Change in volume per atom and distance to the site's neighbours of point defects in crystals that contain mercury

This table covers 15 point defects in crystals that contain mercury and gives change in volume per atom and distance to the site's neighbours for each. The values come from PET-OMat-S+D3(BJ) calculations run in UPET.

| crystal | crystal structure | defect | change in volume (%) | mean distance to neighbours (Å) |
|---|---|---|---|---|
| ZnHg4Se5 | R3m | 25% Ga | −2.211 | 2.53 |
| CdHgTeS | Cm | 25% Ga, +1.5% biaxial strain in the (11-20) plane | −1.680 | 2.52 |
| CdHgI4 | P-4m2 | Te-doped, cell of 24 atoms | −1.551 | 2.77 |
| Hg3Te2Br2 | I2_13 | S-doped, cell of 28 atoms | −0.785 | 2.46 |
| Zn5HgTe4Se2 | P3m1 | P-doped, cell of 36 atoms | −0.668 | 2.41 |
| Zn3HgTe4 | Amm2 | 12.5% Sb | −0.633 | 2.64 |
| ZnCdHgS3 | C2 | Li-doped, cell of 24 atoms | −0.222 | 2.46 |
| MgHg4S5 | I-4m2 | 10% P | −0.058 | 2.46 |
| Cd2HgTe2S | P3m1 | Bi-doped, cell of 24 atoms | 0.424 | 2.82 |
| MgZnHgTe3 | Imm2 | 16.7% Cl | 1.412 | 2.85 |
| MgHgSe2 | P3m1 | Sb-doped, cell of 36 atoms | 1.543 | 2.77 |
| KHgAs | P6_3/mmc | 12.5% Sn | 1.798 | 2.72 |
| Zn3CdHgS5 | R3m | 16.7% Ga | 1.829 | 2.37 |
| CdHgSeS | R3m | Bi-doped, cell of 28 atoms | 2.118 | 2.79 |
| Be3HgS4 | Cm | 16.7% Ga | 4.218 | 2.37 |

Here the change in volume per atom of a crystal does not help to predict its distance to the site's neighbours.